This page collects 10 films with (010) faces together with their electron affinity, minimum direct gap and ionisation energy, which we calculated with PBEsol using CP2K 2026.2. Structure relaxation was done separately with PBE before the calculations shown here.

```
crystal,crystal structure,film,electron affinity (eV),minimum direct gap (eV),ionisation energy (eV)
SnSiO4(010),Cmmm,9.8 Å,5.777,1.243,7.00
Si2GeN4(010),P2_1/m,4.5 Å,5.532,0.639,6.11
HfSnO4(010),Cmmm,6.9 Å,5.313,2.396,7.68
HfTiO4(010),Pc,15.0 Å,4.583,2.862,7.45
HfPbS3(010),Pnma,3.8 Å,4.341,2.250,6.56
ZrTiN2O(010),Cc,8.1 Å,4.170,1.711,5.88
Cd5Te4Se(010),R3m,9.3 Å,4.079,1.297,5.38
Ta2O5(010),Cmmm,6.6 Å,3.861,2.940,5.67
HfTi2Si3C6(010),Cm,14.5 Å,3.806,0.856,4.29
Sc4AlInN6(010),Cmmm,20.2 Å,3.523,0.363,3.89
```

The largest electron affinity in the table belongs to SnSiO4(010) (5.777 eV), and the smallest to Sc4AlInN6(010) (3.523 eV). On the whole, the ionisation energy follows the electron affinity: where the electron affinity is larger, the ionisation energy tends to be higher too. One exception to this is SnSiO4(010), which has a larger electron affinity than HfSnO4(010) (5.777 eV against 5.313 eV), yet its ionisation energy of 7.00 eV is lower than the 7.68 eV of HfSnO4(010). Si2GeN4(010) and HfTiO4(010) also go against the tendency. The electron affinity of Si2GeN4(010) is larger at 5.532 eV, compared with 4.583 eV for HfTiO4(010), but its ionisation energy is lower, 6.11 eV against 7.45 eV. For the 3 crystals that contain silicon, the electron affinity averages 5.038 eV, whereas the other crystals come to 4.267 eV on average.